Here are 9 crystals of space group P4/m that contain gallium. For each one the table gives the lattice parameter c and volume per atom. These are calculated values, from PBE runs in the unnamed code.

| crystal | c (Å) | volume per atom (Å³) |
|---|---|---|
| Zn4GaNi5 | 2.771 | 12.16 |
| GaCd4Ni5 | 2.917 | 14.72 |
| Mg4GaNi5 | 2.946 | 13.82 |
| Li4GaNi5 | 2.958 | 11.37 |
| GaNi5Hg4 | 2.982 | 15.06 |
| Ga3W2 | 3.646 | 15.59 |
| Ga3Mo2 | 3.652 | 15.51 |
| Ti2Ga3 | 3.999 | 15.88 |
| Ta2Ga3 | 4.035 | 16.47 |

On the whole, a crystal with a larger volume per atom also has a larger lattice parameter c. This is a tendency, not a law. Compare GaCd4Ni5 and Li4GaNi5. GaCd4Ni5 has the larger volume per atom, 14.72 Å³ against 11.37 Å³. But its lattice parameter c, 2.917 Å, is smaller than the 2.958 Å of Li4GaNi5. Take the averages. The 5 crystals that contain nickel come to 13.43 Å³ in volume per atom, and the rest to 15.86 Å³.